**Results for films with (110) faces: surface energy and mean nearest-neighbour distance**

Below are the surface energy and mean nearest-neighbour distance of 10 films with (110) faces. All values were calculated with PBEsol using the unnamed plane-wave code.

```
crystal       crystal structure    film  surface energy (J/m²)  mean nearest-neighbour distance (Å)
FeNi2(110)               I4/mmm   7.0 Å                   2.72                                 2.42
NbO(110)                  Pm-3m  13.8 Å                   2.42                                 2.07
GaN(110)            zinc blende  11.3 Å                   1.94                                 1.91
ScTaRu2(110)            Heusler   6.7 Å                   2.62                                 2.64
AlCoCu(110)                I4mm   8.0 Å                   2.05                                 2.39
Cu(110)                     fcc  11.3 Å                   1.92                                 2.47
Ru(110)                     fcc  12.0 Å                   3.20                                 2.58
TaVC2(110)               P4/mmm  10.8 Å                   1.68                                 2.08
MgZnTe2(110)              I-42d  15.5 Å                   0.35                                 2.65
NiW(110)                 P4/mmm  11.2 Å                   3.07                                 2.55
```

Mean nearest-neighbour distance ranges from 1.91 Å for GaN(110) to 2.65 Å for MgZnTe2(110). For this set of crystals, surface energy and mean nearest-neighbour distance vary without any clear connection.